For 8 crystals with the cubic perovskite structure, we compute the net spin moments per atom with LDA (VWN), using FLEUR MaX-R8.1, and collect the results in the table below. The crystal structures come from an earlier relaxation with PBEsol. Unlike the other columns, the mean atomic mass is not a calculated result but follows from the formula.

```json
[
  {"crystal": "LaFeO3", "net moment per atom (μB)": 0.530, "mean atomic mass (u)": 48.6},
  {"crystal": "RbFeF3", "net moment per atom (μB)": 0.000, "mean atomic mass (u)": 39.7},
  {"crystal": "SrFeO3", "net moment per atom (μB)": 0.671, "mean atomic mass (u)": 38.3},
  {"crystal": "SrMnO3", "net moment per atom (μB)": 0.596, "mean atomic mass (u)": 38.1},
  {"crystal": "KMnF3", "net moment per atom (μB)": 0.000, "mean atomic mass (u)": 30.2},
  {"crystal": "KMnH3", "net moment per atom (μB)": 0.765, "mean atomic mass (u)": 19.4},
  {"crystal": "KCrH3", "net moment per atom (μB)": 0.798, "mean atomic mass (u)": 18.8},
  {"crystal": "NaMnH3", "net moment per atom (μB)": 0.000, "mean atomic mass (u)": 16.2}
]
```

In this table, the net spin moment per atom and the mean atomic mass show no clear relation.